# Films with (311) faces compared by ionisation energy, electron affinity and band gap

Here you will find 7 films with (311) faces, each with its ionisation energy, electron affinity and band gap as calculated in the unnamed plane-wave code at the PBEsol level.

| crystal | crystal structure | film | ionisation energy (eV) | electron affinity (eV) | band gap (eV) |
|---|---|---|---|---|---|
| NaLi9O5(311) | – | 14 Å, Na at the surface | 2.9 | 1.304 | 1.57 |
| Li9CuO5(311) | – | 14 Å, Cu at the surface | 3.3 | 1.328 | 1.92 |
| Li2O(311) | antifluorite | 5.5 Å | 3.6 | 1.392 | 2.26 |
| CaF2(311) | fluorite | 16.3 Å | 7.4 | 1.428 | 5.94 |
| Si(311) | diamond | 6.6 Å, H-capped | 5.2 | 3.493 | 1.66 |
| Li9AgO5(311) | – | 14 Å, Ag at the surface | 4.8 | 3.681 | 1.11 |
| Cu2O(311) | Pn-3m | 3.8 Å | 5.0 | 4.517 | 0.46 |

Crystals with a larger electron affinity mostly have a higher ionisation energy as well. Li9AgO5(311) and CaF2(311) go against this: Li9AgO5(311) has an electron affinity of 3.681 eV and CaF2(311) one of 1.428 eV, but the ionisation energy is 4.8 eV for Li9AgO5(311) and 7.4 eV for CaF2(311), so that of Li9AgO5(311) is lower.